Calculated minimum direct gap, shear modulus, effective electron mass and bulk modulus of crystals of space group Cmmm

Here we turn to 10 crystals of space group Cmmm, whose minimum direct gap, shear modulus, effective electron mass and bulk modulus were calculated with PBEsol. All calculations were made in VASP, and the table below sets out the results.

| crystal | minimum direct gap (eV) | shear modulus (GPa) | electron mass (mₑ) | bulk modulus (GPa) |
|---|---|---|---|---|
| Mg3ZnO4 | 3.34 | 107.0 | 0.301 | 167.1 |
| HfSiGe2O8 | 2.26 | 133.3 | 0.332 | 236.1 |
| SiGe2SnO8 | 1.76 | 130.2 | 0.253 | 229.4 |
| SnTeO4 | 1.74 | 65.9 | 0.435 | 171.6 |
| NbGaO4 | 1.57 | 97.0 | 0.591 | 200.6 |
| Na2YTe2F | 1.22 | 20.1 | 0.331 | 38.8 |
| Mg7ZnSe8 | 1.20 | 43.1 | 0.258 | 67.1 |
| ScAsO4 | 0.78 | 105.1 | 0.332 | 198.2 |
| YSc2InN4 | 0.69 | 119.0 | 0.277 | 191.0 |
| YSc2GaN4 | 0.40 | 112.8 | 0.209 | 195.0 |

Of all the crystals in the table, HfSiGe2O8 has the highest bulk modulus, 236.1 GPa, and Na2YTe2F the lowest, 38.8 GPa. The bulk modulus tends to follow the shear modulus. Crystals whose shear modulus is higher mostly show a higher bulk modulus, though not in every case.

Exceptions exist, and YSc2InN4 and NbGaO4 provide one. Although YSc2InN4 has the higher shear modulus of the two, 119.0 GPa against 97.0 GPa, its bulk modulus of 191.0 GPa is lower than that of NbGaO4, 200.6 GPa. Among the 6 crystals that contain oxygen, the mean bulk modulus is 200.5 GPa. The remaining crystals have a mean of 123.0 GPa.